Using SIESTA, the density, bulk modulus and shear modulus of 6 crystals with the fcc structure were calculated with PBE+SOC. The results are set out in the table below.

| crystal | density (g/cm³) | bulk modulus (GPa) | shear modulus (GPa) |
|---|---|---|---|
| Mg | 1.761 | 36 | 16.9 |
| Sc | 3.022 | 53 | 22.3 |
| Cd | 8.404 | 49 | 5.7 |
| Mn | 8.460 | 289 | 128.1 |
| Cu | 8.908 | 146 | 54.3 |
| Pd | 11.591 | 165 | 43.1 |

- No crystal in the table exceeds Pd in density, which reaches 11.591 g/cm³ there, and none falls below Mg, at 1.761 g/cm³.
- By and large, density and bulk modulus rise together in this table, with a higher density usually meaning a higher bulk modulus.
- An exception is Cd: its density is higher than that of Sc (8.404 g/cm³ against 3.022 g/cm³), yet its bulk modulus is lower (49 GPa against 53 GPa).
- The density of Cd (8.404 g/cm³) is close to that of Mn (8.460 g/cm³). Their bulk modulus, however, differs clearly: 49 GPa against 289 GPa.